Table of maximum atomic spin moment and density of states near the Fermi level for films with (110) faces

Using FLEUR MaX-R8.1 with revPBE, we calculated the maximum atomic spin moment and density of states near the Fermi level of 8 films with (110) faces. The table summarises these values. We take the crystal structures as relaxed earlier with PBEsol.

| crystal | crystal structure | film | max. spin moment of an atom (μB) | DOS within 0.2 eV of the Fermi level (states/eV per atom) |
|---|---|---|---|---|
| NiRh4(110) | – | 13 Å, Ni at the surface | 0.597 | 1.53 |
| Ti6Zn2HgSn3(110) | – | 7 Å, Zn at the surface | 0.724 | 0.86 |
| Co(110) | fcc | 8.6 Å | 1.879 | 1.09 |
| Ga2Fe3Ru3(110) | – | 8 Å, Ru at the surface | 2.318 | 0.96 |
| GaFe3(110) | – | 8 Å, Fe at the surface | 2.546 | 0.91 |
| FeCo2Ge(110) | Heusler | 8.0 Å | 2.909 | 0.53 |
| Fe2CoPd(110) | P4/mmm | 7.6 Å | 2.997 | 0.87 |
| Al2FeNi3(110) | – | 12 Å, Fe at the surface | 3.024 | 0.63 |

Al2FeNi3(110) has the largest maximum atomic spin moment of the table, 3.024 μB. At the other end is NiRh4(110), with 0.597 μB. Crystals with a higher density of states near the Fermi level mostly have a smaller maximum atomic spin moment, although this is a tendency rather than a strict rule. Compare Ga2Fe3Ru3(110) with Ti6Zn2HgSn3(110). Although the density of states near the Fermi level of Ga2Fe3Ru3(110) (0.96 states/eV per atom) is higher than that of Ti6Zn2HgSn3(110) (0.86 states/eV per atom), the maximum atomic spin moment of Ga2Fe3Ru3(110) (2.318 μB) is larger than that of Ti6Zn2HgSn3(110) (0.724 μB). Ti6Zn2HgSn3(110) and Fe2CoPd(110) have nearly the same density of states near the Fermi level (0.86 states/eV per atom and 0.87 states/eV per atom), yet their values of maximum atomic spin moment differ clearly: 0.724 μB against 2.997 μB.